## Point defects in crystals that contain gallium: computed distance to the site's neighbours and change in volume per atom

The table lists distance to the site's neighbours and change in volume per atom for 6 point defects in crystals that contain gallium, calculated at the MACE-MPA-0 level with MACE.

```
crystal	crystal structure	defect	mean distance to neighbours (Å)	change in volume (%)
Al2GaIn2P5	R3m	Si-doped, cell of 40 atoms	2.298	-1.81
GaInP2	P3m1	Mg-doped, cell of 32 atoms	2.511	-0.50
Al3Ga2P4N	Cm	Zn-doped, cell of 30 atoms	2.350	0.16
AlGa2N3	Cm	8.33% C	1.958	0.82
Al3GaIn2N6	P3m1	Cd-doped, cell of 48 atoms	2.184	1.30
GaIn3As4	P-43m	Sn-doped, cell of 32 atoms	2.699	1.63
```

The distance to the site's neighbours of Sn-doped GaIn3As4, 2.699 Å, is the largest distance to the site's neighbours listed, while that of AlGa2N3 with 8.33% C, 1.958 Å, is the smallest distance to the site's neighbours. No clear link between distance to the site's neighbours and change in volume per atom appears among these crystals. The mean distance to the site's neighbours is 2.164 Å for the 3 crystals that contain nitrogen and 2.503 Å for all others.